## Table: effective hole mass and effective electron mass for crystals of space group Pm that contain oxygen

In this table you will find 12 crystals of space group Pm that contain oxygen. I computed their effective hole mass and effective electron mass with PBEsol, running SIESTA. I have included the mean atomic mass, but it was not calculated in the same sense as the other columns. It comes from the formula alone.

| crystal | hole mass (mₑ) | mean atomic mass (u) | electron mass (mₑ) |
|---|---|---|---|
| HfSi2GeO8 | 1.6 | 36.27 | 0.574 |
| ZrGeSn2O8 | 1.6 | 44.11 | 0.238 |
| Mg2ZnCdO4 | 1.0 | 36.30 | 0.236 |
| Li4Hg2SiGeO8 | 1.4 | 41.10 | 0.338 |
| Mg3Cd5O8 | 0.4 | 47.68 | 0.126 |
| Zn3CdO4 | 0.3 | 46.57 | 0.093 |
| Li4H8I3ClO4 | 0.7 | 25.80 | 0.343 |
| Sr2SeSO6 | 2.8 | 38.23 | 0.746 |
| Li4H8IBr2ClO4 | 1.1 | 21.10 | 0.371 |
| ZrHf2TiO8 | 2.5 | 52.01 | 1.171 |
| Li4H8I2BrClO4 | 0.9 | 23.45 | 0.358 |
| Mg3CdO4 | 1.1 | 31.17 | 0.277 |

If I compare two crystals from the table, the one with the larger effective electron mass more often than not has the larger effective hole mass. I would point to Li4H8I2BrClO4 and ZrGeSn2O8 as a case that goes against this. Although Li4H8I2BrClO4 has the larger effective electron mass (0.358 mₑ, compared with 0.238 mₑ), its effective hole mass (0.9 mₑ) is smaller than that of ZrGeSn2O8 (1.6 mₑ). Of the crystals in the table, Sr2SeSO6 has the largest effective hole mass (2.8 mₑ) and Zn3CdO4 the smallest (0.3 mₑ).